Calculated band gap, Poisson's ratio and basal-plane phonon-limited resistivity at 300 K for crystals of space group R-3m that contain nitrogen

Each row gives one of 10 crystals of space group R-3m that contain nitrogen, with the band gap, Poisson's ratio and basal-plane phonon-limited resistivity at 300 K calculated with PBEsol in the unnamed plane-wave code.

| crystal | band gap (eV) | Poisson's ratio | basal-plane phonon-limited resistivity at 300 K (μΩ cm) |
|---|---|---|---|
| Ti3N2 | 0.0 | 0.300 | 61 |
| Nb2AlN | 0.0 | 0.415 | 59 |
| InCd2N | 0.0 | 0.322 | 34 |
| Hf2AlN | 0.0 | 0.250 | 21 |
| LaZrN2 | 0.0 | 0.238 | 16 |
| LaHfN2 | 0.0 | 0.236 | 14 |
| ScTiN2 | 0.0 | 0.200 | 14 |
| YZrN2 | 0.0 | 0.210 | 13 |
| YHfN2 | 0.0 | 0.206 | 11 |
| ScHfN2 | 0.0 | 0.199 | 10 |

The highest Poisson's ratio is found for Nb2AlN and the lowest for ScHfN2, with 0.415 and 0.199. A higher Poisson's ratio mostly goes with a higher basal-plane phonon-limited resistivity at 300 K. Compared with ScTiN2, YZrN2 has the higher Poisson's ratio (0.210 against 0.200) and still the lower basal-plane phonon-limited resistivity at 300 K (13 μΩ cm against 14 μΩ cm). The Poisson's ratio increases steadily along ScHfN2 0.199, YHfN2 0.206, LaHfN2 0.236, where only one element changes down its group.